**Crystals of two elements: volume per atom, shear modulus and formation energy**

The table below gives the volume per atom, shear modulus and formation energy of 7 crystals of two elements. I calculated all values with SevenNet-0+D3(BJ) in SevenNet.

```
crystal    structure  volume per atom (Å³)  shear modulus (GPa)  formation energy (eV/atom)
Sb2Se3          R-3m                  26.3                13.87                       -0.31
InS         P6_3/mmc                  26.3                16.08                       -0.60
CdS         wurtzite                  25.3                13.19                       -0.68
Sn3N4         P6_3/m                  17.0                27.98                        0.14
ZnO      zinc blende                  12.1                34.21                       -1.47
TiO2          rutile                  10.5                90.58                       -3.09
Ga2O3           R-3c                   9.9                80.99                       -1.94
```

At 90.58 GPa, the shear modulus of TiO2 is the highest in the set. The lowest shear modulus belongs to CdS, with 13.19 GPa. As a tendency, the volume per atom and the shear modulus run in opposite directions: the crystals whose volume per atom is larger mostly have a shear modulus that is lower. The tendency does not hold for InS and CdS. The volume per atom is 26.3 Å³ for InS and 25.3 Å³ for CdS, so it is larger for InS, whereas the shear modulus of InS (16.08 GPa) is higher than that of CdS (13.19 GPa). The mean shear modulus is 68.59 GPa for the 3 crystals that contain oxygen and 17.78 GPa for the others.